## Effective hole mass and minimum direct gap of crystals of four elements

For 6 crystals of four elements, the table gives effective hole mass and minimum direct gap. The values come from r2SCAN calculations that I run in GPAW. The geometries are those relaxed with PBEsol, a separate step with another method. The column with the mean atomic mass needs no calculation beyond the formula.

\begin{tabular}{lrrr}
\hline
crystal & mean atomic mass (u) & hole mass (mₑ) & minimum direct gap (eV) \\
\hline
CsTiTlH6 (P3m1) & 43.5 & 2.37 & 1.96 \\
AlGa5As2P4 (Cm) & 54.1 & 0.22 & 1.79 \\
ZrSnPb2O6 (P4mm) & 72.0 & 0.68 & 3.07 \\
AlGaSbAs (R3m) & 73.3 & 0.15 & 0.90 \\
TaCu3As2I2 (Cmm2) & 96.9 & 0.44 & 0.98 \\
NaLiHgTe2 (P-4m2) & 97.1 & 0.30 & 0.81 \\
\hline
\end{tabular}

- Crystals with a larger effective hole mass mostly have a larger minimum direct gap as well, though not without exception.
- Compare CsTiTlH6 with ZrSnPb2O6. The effective hole mass is 2.37 mₑ for CsTiTlH6 and 0.68 mₑ for ZrSnPb2O6. The minimum direct gap is 1.96 eV and 3.07 eV. So CsTiTlH6 has the larger effective hole mass and yet the smaller minimum direct gap.
- CsTiTlH6 has the largest effective hole mass in the table, 2.37 mₑ, and AlGaSbAs the smallest, 0.15 mₑ.